### Calculated minimum direct gap, density and volume per atom of crystals of space group P-3m1

We report the minimum direct gap, density and volume per atom of 8 crystals of space group P-3m1, calculated at the rVV10 level with Quantum ESPRESSO 7.5. Mean atomic mass is derived from composition, not from the calculations.

```
crystal,minimum direct gap (eV),density (g/cm³),volume per atom (Å³),mean atomic mass (u)
Y2Ge2Te5,0.882,5.506,32.20,106.8
Sc2Ge2Se5,0.836,4.781,24.31,70.0
Ge2Bi2Te5,0.514,6.801,32.59,133.5
SrZn2N2,0.360,5.840,14.01,49.3
SrZn2P2,0.747,4.423,21.05,56.1
WSeS,1.614,8.155,20.02,98.3
Mo2Se3S,1.284,6.206,20.55,76.8
GeBi4Te7,0.352,7.198,34.64,150.1
```

In general, mean atomic mass and volume per atom rise together in this set. An exception is WSeS, whose mean atomic mass of 98.3 u exceeds that of Sc2Ge2Se5 (70.0 u), yet whose volume per atom (20.02 Å³) is smaller than that of Sc2Ge2Se5 (24.31 Å³).